This table gives the distance to the site's neighbours, substitution energy and change in volume per atom of 10 aluminium-doped crystals that contain sulfur, as obtained from MACE-MPA-0 calculations carried out in MACE 0.3.16.

| crystal | crystal structure | defect | mean distance to neighbours (Å) | substitution energy (eV) | change in volume (%) |
|---|---|---|---|---|---|
| CuIrGeS4 | Imma | Al-doped, cell of 28 atoms | 2.419 | −1.79 | −0.55 |
| ZnHgTeS | R3m | Al-doped, cell of 28 atoms | 2.413 | −1.37 | −0.59 |
| InCd2AgS4 | I-42m | Al-doped, cell of 40 atoms | 2.290 | −1.28 | −1.46 |
| Rb4Ni3Pd3S8 | C2 | Al-doped, cell of 36 atoms | 2.326 | −0.79 | 0.64 |
| Cd2SeS | R3m | Al-doped, −3% biaxial strain in the (0001) plane, cell of 28 atoms | 2.375 | −0.72 | −0.84 |
| Zn2CdHgS4 | P3m1 | Al-doped, cell of 32 atoms | 2.329 | −0.40 | 0.26 |
| Zn2GaCuS4 | I-42m | Al-doped, cell of 32 atoms | 2.299 | −0.30 | −0.54 |
| MgZn5Se3S3 | P3m1 | Al-doped, cell of 36 atoms | 2.393 | −0.08 | −0.18 |
| Zn2CdSeS2 | P3m1 | Al-doped, cell of 24 atoms | 2.369 | 0.06 | 0.07 |
| Pb5Se4S | R-3m | Al-doped, cell of 30 atoms | 2.697 | 0.20 | −2.36 |

The distance to the site's neighbours does not follow the substitution energy in any obvious way here. All defects are treated as neutral. Their energies are given for atoms exchanged with the pure elements.